Here you find 10 point defects in crystals that contain aluminium. For each of them, the maximum atomic spin moment and distance to the site's neighbours were calculated with PBEsol in Quantum ESPRESSO 7.5, and the table shows the results.

```
crystal    crystal structure                      defect  max. spin moment of an atom (μB)  mean distance to neighbours (Å)
V2AlAuO7                  C2   W-doped, cell of 33 atoms                               0.3                            1.814
Ca4Al6O13              I-43m                     7.69% N                               0.6                            1.867
AlGaO3                  P2_1                     16.7% N                               0.6                            1.891
Al3NO3                  R-3m   C-doped, cell of 28 atoms                               0.4                            1.964
V2AlO4                  Imma  Ti-doped, cell of 28 atoms                               1.8                            2.048
ScAlO3                   R3c                      25% Zr                               0.2                            2.116
Mn2AlB2                 Cmmm  Fe-doped, cell of 25 atoms                               1.2                            2.117
La2ScAlO6                R-3  Cd-doped, cell of 40 atoms                               0.1                            2.148
Al7Co                  P-6m2  Cu-doped, cell of 32 atoms                               0.0                            2.479
MnAl2Ni3              P4/mmm  Ga-doped, cell of 24 atoms                               3.3                            2.606
```

In this table, the maximum atomic spin moment and the distance to the site's neighbours show no clear relation. Among the crystals in the table, 7 contain oxygen. Their mean maximum atomic spin moment is 0.6 μB, compared with 1.5 μB for all others. The maximum atomic spin moment ranges from 0.0 μB for Cu-doped Al7Co to 3.3 μB for Ga-doped MnAl2Ni3.